Computed densities of states near the Fermi level of crystals that contain magnesium

For 9 crystals that contain magnesium, the densities of states near the Fermi level were computed with PBEsol in Elk 10.4.9. The table shows them. The geometries come from a prior relaxation with PBE. The mean atomic mass column comes from the formula, not from the calculations.

```
crystal             mean atomic mass (u)  DOS within 0.2 eV of the Fermi level (states/eV per atom)
MgIn3 (P4/mmm)                      92.2                                                       0.47
MgAgSb (P4/nmm)                     84.6                                                       0.34
MgAg (CsCl type)                    66.1                                                       0.29
Mg2MnIn (Heusler)                   54.6                                                       0.65
Mg3In (Cu3Au type)                  46.9                                                       0.41
MgNi3Si (Pm-3m)                     45.7                                                       0.61
MgNi3C (Pm-3m)                      42.5                                                       0.88
MgNi3B (Pm-3m)                      42.2                                                       0.76
MgB2 (P6/mmm)                       15.3                                                       0.23
```

MgNi3C has the highest density of states near the Fermi level in the table (0.88 states/eV per atom). The lowest density of states near the Fermi level belongs to MgB2 (0.23 states/eV per atom). In this table the density of states near the Fermi level and the mean atomic mass show no clear relation. Of the crystals, 3 contain nickel. Their mean density of states near the Fermi level is 0.75 states/eV per atom, that of the others 0.40 states/eV per atom.